**Computed change in volume per atom, distance to the site's neighbours and maximum gap near the Fermi level of selenium-doped crystals that contain phosphorus**

Calculations with PBEsol in Quantum ESPRESSO 7.5 were carried out for 7 selenium-doped crystals that contain phosphorus. The table lists the resulting change in volume per atom, distance to the site's neighbours and maximum gap near the Fermi level.

| crystal | crystal structure | defect | change in volume (%) | mean distance to neighbours (Å) | max. gap near the Fermi level (eV) |
|---|---|---|---|---|---|
| Al2AsP | R3m | Se-doped, +1.5% biaxial strain in the (0001) plane, cell of 28 atoms | −0.34 | 2.541 | 1.32 |
| B3As2P | Imm2 | Se-doped, cell of 30 atoms | 0.12 | 2.105 | 0.96 |
| AlP | Imm2 | Se-doped, −1% biaxial strain in the (110) plane, cell of 32 atoms | 0.41 | 2.521 | 1.18 |
| Al4As3P | R3m | Se-doped, cell of 32 atoms | 0.53 | 2.547 | 0.93 |
| GaP | zinc blende | Se-doped, cell of 32 atoms | 1.03 | 2.521 | 1.30 |
| B5As2P3 | Imm2 | Se-doped, cell of 30 atoms | 1.23 | 2.107 | 0.86 |
| Ga6AsP5 | P3m1 | Se-doped, cell of 36 atoms | 1.46 | 2.531 | 0.87 |

- Crystals with a larger maximum gap near the Fermi level generally had a smaller change in volume per atom.
- Against the tendency, Se-doped GaP shows a larger maximum gap near the Fermi level than Se-doped B3As2P (1.30 eV vs. 0.96 eV), while its change in volume per atom is larger (1.03 % vs. 0.12 %).
- The largest change in volume per atom in the table belonged to Se-doped Ga6AsP5, at 1.46 %, and the smallest to Se-doped Al2AsP, at −0.34 %.